## Films with (11-20) faces and their surface energy and density of states near the Fermi level

Quantum ESPRESSO was used with PBE for all entries. The table holds surface energy and density of states near the Fermi level. It covers 10 films with (11-20) faces.

| crystal | crystal structure | film | surface energy (J/m²) | DOS within 0.2 eV of the Fermi level (states/eV per atom) |
|---|---|---|---|---|
| YCd2(11-20) | P6/mmm | 7.4 Å | 0.998 | 1.238 |
| CdHg(11-20) | R-3m | 7.1 Å | 0.305 | 0.307 |
| Ni2AsI(11-20) | P-6m2 | 3.7 Å | 0.117 | 1.021 |
| MgFeB4(11-20) | P6/mmm | 4.5 Å | 2.093 | 0.399 |
| Ti(11-20) | P6/mmm | 11.4 Å | 2.059 | 1.488 |
| InAuSb2(11-20) | R3m | 9.0 Å | 0.310 | 0.577 |
| AuPd(11-20) | R-3m | 7.2 Å | 1.284 | 0.764 |
| AgPt(11-20) | WC type | 5.6 Å | 1.398 | 0.570 |
| Si2GeC(11-20) | R3m | 5.3 Å | 1.178 | 0.482 |
| Cu2Pt(11-20) | CdI2 type | 5.4 Å | 1.735 | 0.424 |

Compare the density of states near the Fermi level with the surface energy. No clear pattern appears. A similar density of states near the Fermi level does not mean a similar surface energy. InAuSb2(11-20) has 0.577 states/eV per atom and AgPt(11-20) has 0.570 states/eV per atom. Yet their surface energy values are 0.310 J/m² and 1.398 J/m².